Calculations with PBEsol in the unnamed plane-wave code gave longitudinal speed of sound and transverse speed of sound for 10 crystals of space group C2/m. The results are listed below.

\begin{tabular}{lrr}
\hline
crystal & longitudinal speed of sound (km/s) & transverse speed of sound (km/s) \\
\hline
CaMgCdO3 & 5.856 & 2.75 \\
Ca2TiMn2O8 & 7.479 & 3.91 \\
Nb2S5 & 4.139 & 2.13 \\
Cs3LaLu2S6 & 3.876 & 2.22 \\
SrCaZn4P4 & 5.503 & 3.23 \\
Y2C3N6 & 6.851 & 3.55 \\
Cs2CuAgO2 & 2.498 & 1.11 \\
NbAlO4 & 8.172 & 4.24 \\
Si3Ge & 7.261 & 4.33 \\
CaMgSe2 & 4.261 & 1.93 \\
\hline
\end{tabular}

- Sorted by longitudinal speed of sound, the crystals show a mostly rising transverse speed of sound. A crystal with a higher longitudinal speed of sound usually has a higher transverse speed of sound.
- CaMgSe2 does not follow this. Its longitudinal speed of sound is higher than that of Cs3LaLu2S6, 4.261 km/s against 3.876 km/s. Yet its transverse speed of sound is lower: 1.93 km/s against 2.22 km/s.
- The longitudinal speed of sound is highest for NbAlO4 (8.172 km/s) and lowest for Cs2CuAgO2 (2.498 km/s).

The calculations say nothing about whether each crystal can be made. Some of them exist only on paper.